The table lists the density of states near the Fermi level, surface energy and mean nearest-neighbour distance of 11 films that contain copper, calculated with PBE in the unnamed plane-wave code.

| crystal | crystal structure | film | DOS within 0.2 eV of the Fermi level (states/eV per atom) | surface energy (J/m²) | mean nearest-neighbour distance (Å) |
|---|---|---|---|---|---|
| CuAuSn2(11-20) | P-6m2 | 8.6 Å | 0.385 | 0.679 | 2.6637 |
| Al2NiCu(010) | Cm | 5.8 Å | 0.500 | 1.702 | 2.4314 |
| Cu3Se2(100) | P-42_1m | 6.4 Å | 0.797 | 0.890 | 2.3481 |
| Cu3Sb(100) | Pmmn | 4.3 Å | 0.272 | 0.773 | 2.5726 |
| CuAsS(010) | Pnma | 7.7 Å | 0.320 | 0.371 | 2.2564 |
| TiAlCu2(110) | P4mm | 10.3 Å | 0.759 | 1.510 | 2.5134 |
| InCu2Sb(11-20) | P-6m2 | 12.6 Å | 0.389 | 0.739 | 2.6076 |
| FeCu4(10-11) | R-3m | 4.4 Å | 0.535 | 1.657 | 2.4493 |
| AlCu3(001) | Pmmn | 13.7 Å | 0.305 | 1.268 | 2.5618 |
| Cu2TeSe(11-20) | P-6m2 | 6.1 Å | 0.592 | 0.270 | 2.4292 |
| Cu2Sb(001) | P4/nmm | 12.3 Å | 0.404 | 0.456 | 2.6119 |

No clear trend links the density of states near the Fermi level to the surface energy across these crystals. Al2NiCu(010) has the highest surface energy in the table, 1.702 J/m², and Cu2TeSe(11-20) has the lowest surface energy, 0.270 J/m².